### The outward shift of the neighbours, maximum gap near the Fermi level and maximum shift of a host atom of point defects in crystals that contain yttrium

For 12 point defects in crystals that contain yttrium we compute the outward shift of the neighbours, maximum gap near the Fermi level and maximum shift of a host atom with PBE, using VASP, and collect the results in the table below.

```
crystal    crystal structure                                                                  defect  mean outward shift of neighbours (Å)  max. gap near the Fermi level (eV)  max. shift of a host atom (Å)
YAl2N3                 P-3m1                                      N-on-Al antisite, cell of 24 atoms                                   0.0                                 0.5                            0.2
YSc3AlN5                 R3m                              Sc vacancy (site 2 of 3), cell of 29 atoms                                   0.2                                 0.6                            0.2
YSc2GaN4                 R3m                                      Sc-on-Y antisite, cell of 32 atoms                                  -0.1                                 0.6                            0.1
YSc5N6                  C2/m                              Sc vacancy (site 1 of 3), cell of 23 atoms                                   0.2                                 0.6                            0.2
YZnAsO                P4/nmm                                      Y-on-Zn antisite, cell of 32 atoms                                   0.1                                 1.0                            0.2
YAl2GaN4               P-42m                                     Ga-on-Al antisite, cell of 32 atoms                                   0.1                                 1.7                            0.1
LaYTa2O8                  P2                               O vacancy (site 2 of 4), cell of 23 atoms                                  -0.2                                 2.6                            0.3
Y2TaNbO8                  P2                               O vacancy (site 3 of 4), cell of 23 atoms                                  -0.1                                 2.6                            0.2
LaYNb2O8                  C2                       La-on-Nb antisite (site 2 of 2), cell of 24 atoms                                   0.4                                 2.7                            0.5
Y2O3                    R-3c                                             O vacancy, cell of 29 atoms                                   0.1                                 2.7                            0.1
YAuO2               P6_3/mmc  Au vacancy, −1.5% biaxial strain in the (0001) plane, cell of 31 atoms                                   0.1                                 2.9                            0.1
LaYAlGaO6                 R3                                            Ga vacancy, cell of 39 atoms                                   0.1                                 4.6                            0.3
```

In this table the maximum shift of a host atom and the maximum gap near the Fermi level show no clear relation.